### Crystals of space group P4/mmm: maximum atomic spin moments

Calculations with LDA in GPAW gave maximum atomic spin moments for 9 crystals of space group P4/mmm. The results are listed below. The crystal structures were relaxed beforehand with PBEsol, a different method. Unlike the other values, the mean atomic mass is fixed by the formula.

```
crystal   max. spin moment of an atom (μB)  mean atomic mass (u)
Ti2FeCo                               0.00                  52.6
AlFe2Ir                               0.65                  82.7
AlFe2Co                               1.85                  49.4
Ta2CoRu                               0.88                 130.5
Fe2NiPt                               2.61                  91.4
Al5NiW2                               0.00                  70.2
FeNi9Pt2                              2.72                  81.2
Sr2VMnO6                              2.59                  37.7
AlFe2Rh                               1.91                  60.4
```

The mean atomic mass and the maximum atomic spin moment show no clear relation in this table. Going down the group, the maximum atomic spin moment changes direction: AlFe2Co 1.85 μB, AlFe2Rh 1.91 μB, AlFe2Ir 0.65 μB. For AlFe2Ir and FeNi9Pt2, the mean atomic mass is close: 82.7 u and 81.2 u. The maximum atomic spin moment, however, is 0.65 μB for AlFe2Ir and 2.72 μB for FeNi9Pt2.